# The maximum atomic spin moment and work function of films that contain iron compared

Here we look at 12 films that contain iron. Their maximum atomic spin moment and work function, given in the table, come from calculations with PBEsol carried out in VASP.

```
crystal         crystal structure                    film  max. spin moment of an atom (μB)  work function (eV)
FeCo2Pt(110)                    –  8 Å, Pt at the surface                              2.72                5.32
FeCo(010)                    Cmmm                   4.0 Å                              2.81                4.98
MnFe2Ni3(110)                Pmmm                   6.1 Å                              3.55                4.90
MnFeCo(010)                     –  8 Å, Mn at the surface                              2.88                4.89
GaFe3(110)                  Fm-3m                   6.0 Å                              2.45                4.80
FeTe2(010)                   Pnnm                  12.3 Å                              1.50                4.79
FeCoPd(110)                  I4mm                   7.8 Å                              2.97                4.79
LiFeO2(001)              I4_1/amd                   4.1 Å                              3.46                4.78
FeCo2Ni(110)               P4/mmm                   3.5 Å                              2.90                4.77
FeCoNi2B2(110)               Fmm2                   7.2 Å                              2.55                4.71
FePd(10-10)                  R-3m                   4.6 Å                              2.99                4.70
FeSe(11-20)             NiAs type                   7.4 Å                              1.02                4.65
```

The work function is largest for FeCo2Pt(110), at 5.32 eV, and smallest for FeSe(11-20), at 4.65 eV. In this set of crystals, knowing the work function tells us little about the maximum atomic spin moment. The crystals FeTe2(010) and LiFeO2(001) have nearly the same work function, 4.79 eV and 4.78 eV, yet their maximum atomic spin moment differs clearly: 1.50 μB against 3.46 μB.